Crystals of space group P2/m and their mean nearest-neighbour distance, density and formation energy

We look at the mean nearest-neighbour distance, density and formation energy of 10 crystals of space group P2/m. The numbers are calculated, not measured. The method is SevenNet-l3i5, and the program is SevenNet 0.13.0.

| crystal | mean nearest-neighbour distance (Å) | density (g/cm³) | formation energy (eV/atom) |
|---|---|---|---|
| Th3B2C3 | 2.0543 | 9.7 | -0.47 |
| Al7Co5Pt2 | 2.4633 | 8.3 | -0.74 |
| HfTi2N3 | 2.1617 | 8.4 | -1.76 |
| FeRuS4 | 2.2268 | 5.5 | -0.48 |
| SiSn3O8 | 1.9572 | 6.2 | -1.79 |
| YSc2N3 | 2.3034 | 4.8 | -1.82 |
| HfSiGe2O8 | 1.8841 | 6.7 | -2.27 |
| MnWB8 | 1.8050 | 6.6 | -0.19 |
| LuScF6 | 2.1559 | 5.3 | -4.02 |
| HfCd4SnO8 | 2.1557 | 7.8 | -1.70 |

Compare the mean nearest-neighbour distance with the density. No clear pattern connects the two in this table. Of all crystals in the table, Al7Co5Pt2 has the largest mean nearest-neighbour distance, at 2.4633 Å. The smallest mean nearest-neighbour distance belongs to MnWB8, at 1.8050 Å.